## Crystals of space group P2_1 that contain nitrogen compared by lattice parameter c, lattice parameter b and effective electron mass

All values in the table are calculated. They cover the lattice parameter c, lattice parameter b and effective electron mass of 11 crystals of space group P2_1 that contain nitrogen and come from PBE runs in VASP. Bear in mind that some of these crystals exist only on paper, and calculations of this kind do not tell us which can be made.

| crystal | c (Å) | b (Å) | electron mass (mₑ) |
|---|---|---|---|
| Al2GaPN2 | 5.864 | 5.47 | 0.230 |
| Mg2SiSnN4 | 6.758 | 5.19 | 0.274 |
| YScAlN3 | 6.165 | 5.05 | 0.879 |
| YAlInN3 | 6.101 | 5.40 | 0.374 |
| SiGeN2O | 5.429 | 5.03 | 0.422 |
| Al2GaAsN2 | 5.940 | 5.53 | 0.181 |
| YAlGaN3 | 5.907 | 5.22 | 0.692 |
| MgZnSi2N4 | 6.397 | 5.06 | 0.346 |
| YAlBN3 | 5.455 | 4.85 | 0.721 |
| Mg2SiGeN4 | 6.582 | 5.11 | 0.303 |
| Al2GaSbN2 | 6.147 | 5.62 | 0.271 |

The largest lattice parameter b belongs to Al2GaSbN2 (5.62 Å), the smallest lattice parameter b to YAlBN3 (4.85 Å). The effective electron mass generally runs against the lattice parameter b: where one is larger, the other is usually smaller. One exception is YAlGaN3, whose lattice parameter b of 5.22 Å is larger than the 5.06 Å of MgZnSi2N4, whilst its effective electron mass, 0.692 mₑ, is larger than 0.346 mₑ. Likewise, YAlInN3 has a larger lattice parameter b than Mg2SiSnN4 (5.40 Å and 5.19 Å respectively), although the effective electron mass of YAlInN3, 0.374 mₑ, is larger than that of Mg2SiSnN4, 0.274 mₑ. Down the group the lattice parameter b climbs steadily: Al2GaPN2 5.47 Å, Al2GaAsN2 5.53 Å, Al2GaSbN2 5.62 Å.